Calculations with PBE+D4 in CP2K 2026.2 provided the band gap and ionisation energy for the 9 films that contain sulfur in the following table. With PBEsol, the crystal structures had been relaxed prior to the calculations reported here.

| crystal | crystal structure | film | band gap (eV) | ionisation energy (eV) |
|---|---|---|---|---|
| CdZnS2(11-20) | P3m1 | 5.9 Å | 2.4 | 6.119 |
| Zn2SeS(11-20) | P3m1 | 7.8 Å | 2.5 | 6.003 |
| Zn3SeS2(100) | Imm2 | 7.7 Å | 2.3 | 5.928 |
| Zn2HgSeS2(100) | Imm2 | 5.9 Å | 1.7 | 5.708 |
| Au2S3(010) | Fdd2 | 7.1 Å | 0.4 | 5.247 |
| ZnS(10-10) | P6_3mc | 4.4 Å | 0.8 | 4.874 |
| BaCa2S3(11-20) | P-3m1 | 8.3 Å | 2.2 | 4.266 |
| CsAg3S2(100) | C2/m | 21.9 Å | 0.5 | 3.961 |
| Na2S(001) | Pnma | 4.2 Å | 1.6 | 2.987 |

Crystals with a larger band gap mostly have a higher ionisation energy as well. One case against the tendency: Na2S(001), with a larger band gap than Au2S3(010) (1.6 eV against 0.4 eV), has an ionisation energy of 2.987 eV, which is lower than the 5.247 eV of Au2S3(010). Taking only the 3 crystals that contain selenium, the mean band gap comes to 2.2 eV. The remaining crystals give 1.3 eV. For band gap, the extremes are Zn2SeS(11-20) with 2.5 eV and Au2S3(010) with 0.4 eV.